**Data on crystals that contain calcium: volume per atom and formation energy**

The table below lists the volume per atom and formation energy of 12 crystals that contain calcium, all calculated with PBE in CP2K.

\begin{tabular}{lrr}
\hline
crystal & volume per atom (Å³) & formation energy (eV/atom) \\
\hline
CaSc2Sn2 (P4mm) & 35.49 & -0.2817 \\
CaZnAl8Co2 (Cmmm) & 17.23 & -0.3296 \\
CaBi2 (Cmcm) & 31.64 & -0.5392 \\
CaZnIN (R3m) & 20.08 & -0.6035 \\
CaPd2P2 (I4/mmm) & 17.16 & -0.8412 \\
Ca12AsP3N4 (Pm) & 21.32 & -1.0596 \\
Ca6Ge2SO (Fm-3m) & 25.41 & -1.2269 \\
BaCaSn2O6 (Fm-3m) & 14.39 & -1.9737 \\
CaTi2PbO6 (Amm2) & 13.28 & -2.7344 \\
CaTiO3 (P4mm) & 12.58 & -3.1148 \\
CaLaTiAlO6 (F-43m) & 11.37 & -3.1623 \\
BaCaHf2O6 (Amm2) & 14.24 & -3.3854 \\
\hline
\end{tabular}

In general, a larger volume per atom goes along with a higher formation energy in this set. The tendency does not hold for every pair. Ca6Ge2SO has the larger volume per atom (25.41 Å³ against 17.23 Å³ for CaZnAl8Co2), yet its formation energy of -1.2269 eV/atom is lower than that of CaZnAl8Co2, at -0.3296 eV/atom.

The volume per atom is largest for CaSc2Sn2, at 35.49 Å³, and smallest for CaLaTiAlO6, at 11.37 Å³. BaCaSn2O6 and BaCaHf2O6 nearly match in volume per atom, at 14.39 Å³ and 14.24 Å³, but not in formation energy, where they give -1.9737 eV/atom and -3.3854 eV/atom. A mean volume per atom of 12.41 Å³ is found for the 3 crystals that contain titanium, against 21.88 Å³ for all other entries.

Calculations of this kind do not show whether all of these crystals can actually be made, and some of them exist only on paper.